**Crystals that contain cadmium: calculated formation energy, Poisson's ratio, shear modulus and mean nearest-neighbour distance**

Here we present formation energy, Poisson's ratio, shear modulus and mean nearest-neighbour distance for 9 crystals that contain cadmium, all calculated with SevenNet-l3i5+D3(BJ) in SevenNet.

| crystal | formation energy (eV/atom) | Poisson's ratio | shear modulus (GPa) | mean nearest-neighbour distance (Å) |
|---|---|---|---|---|
| CdPb2I6 (P3m1) | -0.8946 | 0.32 | 5 | 3.162 |
| MgCd2HgS4 (Cm) | -0.7568 | 0.39 | 14 | 2.491 |
| ZnCdSe2 (P3m1) | -0.5807 | 0.38 | 14 | 2.511 |
| Mg3ZnCd2Se3S3 (P31m) | -1.0142 | 0.37 | 15 | 2.451 |
| Mg3Zn2CdSe3S3 (P31m) | -1.0453 | 0.37 | 16 | 2.420 |
| LiCdN (P2_1/c) | -0.0177 | 0.34 | 21 | 2.080 |
| Al6Cd4SO12 (I-43m) | -2.3521 | 0.36 | 32 | 1.877 |
| MgCdH4O4 (C2/m) | -1.4131 | 0.27 | 33 | 1.219 |
| AlInCdO4 (R3m) | -1.9377 | 0.40 | 35 | 2.006 |

We find no clear connection between the Poisson's ratio and the mean nearest-neighbour distance in this set. AlInCdO4 shows the highest Poisson's ratio in the table, at 0.40, while MgCdH4O4 shows the lowest, at 0.27.